### Calculated values of volume per atom and density for a set of crystals of two elements

This table collects 11 crystals of two elements. Their volume per atom and density were calculated with Quantum ESPRESSO at the PBEsol level. Keep in mind that the mean atomic mass comes from the chemical formula, not from the calculations.

| crystal | structure | volume per atom (Å³) | density (g/cm³) | mean atomic mass (u) |
|---|---|---|---|---|
| PbBr2 | rutile | 37.343 | 5.440 | 122.34 |
| BaSb2 | C2/m | 35.255 | 5.979 | 126.95 |
| PbSb | I-4m2 | 29.889 | 9.138 | 164.48 |
| LaTl2 | P6_3/mmc | 28.533 | 10.624 | 182.56 |
| Te5Se3 | Pm-3m | 27.515 | 6.600 | 109.36 |
| NbAg | NiAs type | 19.660 | 8.479 | 100.39 |
| Si7Sn | R3 | 19.249 | 3.400 | 39.41 |
| Au3Pt | C2/m | 16.398 | 19.899 | 196.50 |
| InRh | CsCl type | 16.161 | 11.185 | 108.86 |
| VP2 | P6/mmm | 12.549 | 4.979 | 37.63 |
| LiO | C2/m | 8.822 | 2.159 | 11.47 |

There is a general trend in the table for the density to be higher where the mean atomic mass is higher. The trend does not hold for PbBr2 and NbAg. PbBr2 has a higher mean atomic mass than NbAg (122.34 u and 100.39 u). Its density of 5.440 g/cm³ is still lower than the 8.479 g/cm³ of NbAg. The atoms in PbBr2 take up 37.343 Å³ each and those in NbAg take up 19.660 Å³. That difference is what makes PbBr2 less dense, even with its heavier atoms.